**Volume per atom, density and band gap calculated for crystals that contain sulfur**

We calculated the volume per atom, density and band gap of 13 crystals that contain sulfur with r2SCAN in the unnamed code. The results are collected in the table. These calculations do not show whether all of these crystals can be made, and some exist only on paper.

| crystal | volume per atom (Å³) | density (g/cm³) | band gap (eV) |
|---|---|---|---|
| Zn2SO (Pmc2_1) | 15.3 | 4.9 | 1.52 |
| Nb4SeS3 (P-6m2) | 16.2 | 7.0 | 0.00 |
| ZrS (rock salt) | 17.8 | 5.7 | 0.00 |
| W2SO5 (P4mm) | 18.0 | 5.5 | 0.86 |
| MgCu2SiS4 (I-42m) | 18.6 | 3.4 | 2.12 |
| SrPdS2O (Cmcm) | 18.7 | 4.9 | 0.00 |
| ScGaCu2S4 (I-42m) | 19.7 | 3.9 | 1.26 |
| ScPS2 (C2/c) | 19.9 | 2.9 | 0.00 |
| AlGaIn2S6 (Cm) | 21.2 | 4.1 | 1.76 |
| Hg3SnS4 (Cmmm) | 21.5 | 8.2 | 0.00 |
| ZnAg2GeSe2S2 (Fmm2) | 23.1 | 5.2 | 0.44 |
| MgHgS2 (R3m) | 24.3 | 4.9 | 1.13 |
| Cs3La2LuS6 (C2/m) | 31.2 | 4.6 | 2.71 |

For these crystals, the volume per atom and the band gap appear unrelated.